For 11 crystals of three elements, the volume per atom and density were calculated in VASP at the PBE level and are listed below. Unlike the other columns, the mean atomic mass is taken from the formula rather than calculated.

| crystal | volume per atom (Å³) | density (g/cm³) | mean atomic mass (u) |
|---|---|---|---|
| BeB2N (Cmmm) | 7.5 | 2.5 | 11 |
| Zn2CdH6 (Fm-3m) | 8.7 | 5.3 | 28 |
| BeCdO2 (Pna2_1) | 10.9 | 5.9 | 38 |
| HfBiH2 (P-6m2) | 14.4 | 11.2 | 97 |
| HfWSi3 (P3m1) | 17.0 | 8.7 | 89 |
| Hf2SnS2 (P-3m1) | 21.9 | 8.2 | 108 |
| Al5GaAs6 (Pmm2) | 23.5 | 3.8 | 55 |
| AlHCl4 (P-6m2) | 23.8 | 2.0 | 28 |
| AlGa3N2 (P6/mmm) | 25.3 | 2.9 | 44 |
| Ti2RuGe5 (Pmmm) | 27.9 | 4.2 | 70 |
| La3Si2F (P6/mmm) | 34.5 | 3.9 | 82 |

Crystals with a higher density mostly have a higher mean atomic mass as well, though not in every case. Compare Zn2CdH6 with Al5GaAs6. The density of Zn2CdH6 is higher (5.3 g/cm³ against 3.8 g/cm³), yet its mean atomic mass (28 u) is lower than that of Al5GaAs6 (55 u). Why is Al5GaAs6 less dense than Zn2CdH6 when its atoms are heavier? Each atom takes up more room, 23.5 Å³ against 8.7 Å³, and that accounts for it. The same break in the pattern appears for BeCdO2 and La3Si2F. BeCdO2's density is higher, at 5.9 g/cm³ against 3.9 g/cm³, whereas BeCdO2's mean atomic mass is lower, at 38 u against 82 u. The lower density of La3Si2F despite its heavier atoms comes from the space they occupy, 34.5 Å³ per atom against 10.9 Å³ for BeCdO2. The highest density in the table belongs to HfBiH2 (11.2 g/cm³), the lowest to AlHCl4 (2.0 g/cm³). Of the crystals in the table, 3 contain hafnium. Their mean density is 9.4 g/cm³, compared with 3.8 g/cm³ for the remainder. Expect slightly larger volumes than measured from PBE, and correspondingly slightly low densities.